### Comparison of sheets that contain bromine by band gap and energy above the bulk

Below are the band gap and energy above the bulk of 9 sheets that contain bromine, obtained from rVV10 calculations in VASP.

```
crystal	form	band gap (eV)	energy above the bulk (J/m²)
GeSnI2Br2	3 layers	1.583	0.267
MnFePBr	4 layers	0.000	0.558
PbBr2	3 layers	2.396	0.241
TiPBr	3 layers	0.489	0.445
CrCuBr4	single layer	0.000	0.299
InBiI2Br4	3 layers	1.901	0.248
FeBr2	2 layers	0.000	0.306
Ge2BrN	single layer	1.129	0.339
CrCoS2Br2	single layer	0.000	0.345
```

The energy above the bulk broadly decreases as the band gap increases across the table. Compared with CrCuBr4, TiPBr has a larger band gap (0.489 eV against 0.000 eV) but a higher energy above the bulk (0.445 J/m² against 0.299 J/m²), contrary to the trend. Among these crystals, the energy above the bulk is highest for MnFePBr (0.558 J/m²) and lowest for PbBr2 (0.241 J/m²).